# Calculated effective hole mass and band gap for crystals of space group C2

The workflow computed effective hole mass and band gap for 12 crystals of space group C2. It used LAK as the method and VASP 6.6.1 as the program. The results are collected in the following table. The calculations start from structures that had already been relaxed with PBE. The chemical formula alone gives the mean atomic mass. It is listed for reference, not as a calculated result.

```
crystal,mean atomic mass (u),hole mass (mₑ),band gap (eV)
TeSe5,87.08,0.354,1.0
Mg2Ge2AsP3,45.21,0.307,2.0
ScInN2,46.95,0.755,2.0
Si3Pb2C5,55.87,0.574,2.2
SiGe2SnO8,35.00,3.663,3.5
InB3O6,24.32,2.646,3.9
TiSiO4,23.32,1.605,4.2
Li2TaNbO6,38.37,1.610,4.3
ScB3O6,17.34,2.198,4.9
LaB3O6,26.73,3.247,5.4
Si2CO6,18.24,2.748,6.8
NaLiB2O4,14.44,3.073,7.6
```

The effective hole mass ranges from 0.307 mₑ for Mg2Ge2AsP3 to 3.663 mₑ for SiGe2SnO8. Sorting by band gap gives a rough picture of the effective hole mass. Crystals with a larger band gap mostly also have a larger effective hole mass. The tendency does not hold for every pair. For ScB3O6, the band gap is larger than for SiGe2SnO8 (4.9 eV and 3.5 eV), but the effective hole mass is smaller (2.198 mₑ and 3.663 mₑ).